Formation energy and volume per atom were calculated for 18 crystals that contain carbon with OFR2 in VASP 6.6.1 and are collected below. The mean atomic mass needs no calculation and is given from the formula.

| crystal | mean atomic mass (u) | formation energy (eV/atom) | volume per atom (Å³) |
|---|---|---|---|
| Hf2PbC (P6_3/mmc) | 144.05 | -0.7534 | 17.60 |
| Hf2TlC (P6_3/mmc) | 143.34 | -0.7519 | 17.42 |
| TaC (WC type) | 96.48 | -0.3037 | 11.48 |
| Mo2AsC (Pmm2) | 69.71 | -0.0434 | 13.20 |
| Mo3PC2 (R32) | 57.14 | -0.2019 | 11.74 |
| Nb4CN3 (Fmm2) | 53.21 | -1.1641 | 10.90 |
| Nb5C2N3 (P-6m2) | 53.06 | -0.9962 | 11.01 |
| Nb4C3N (Fmm2) | 52.71 | -0.5851 | 11.29 |
| NbC (WC type) | 52.46 | -0.2879 | 11.51 |
| Zr5C2N3 (P-6m2) | 52.22 | -1.0934 | 12.70 |
| Cr2Mo2C3 (C2/m) | 47.42 | -0.0705 | 10.50 |
| V3MoC2 (P-3m1) | 45.47 | -0.4838 | 11.13 |
| CdCN2 (R-3m) | 38.11 | -0.0116 | 13.17 |
| Ti2Cr2C3 (C2/m) | 33.68 | -0.6100 | 10.36 |
| SrCN2 (R-3m) | 31.91 | -0.9363 | 16.94 |
| Cr2Al2C3 (C2/m) | 27.71 | 0.0975 | 10.39 |
| Sc2C3N6 (C2/m) | 19.09 | -0.7917 | 10.81 |
| MgCN2 (R-3m) | 16.08 | -0.7123 | 10.74 |

The highest formation energy belongs to Cr2Al2C3 (0.0975 eV/atom) and the lowest to Nb4CN3 (-1.1641 eV/atom). The table gives no clear link between formation energy and volume per atom. Crystals that contain nitrogen: 8, mean formation energy -0.7863 eV/atom. All others: mean -0.3409 eV/atom.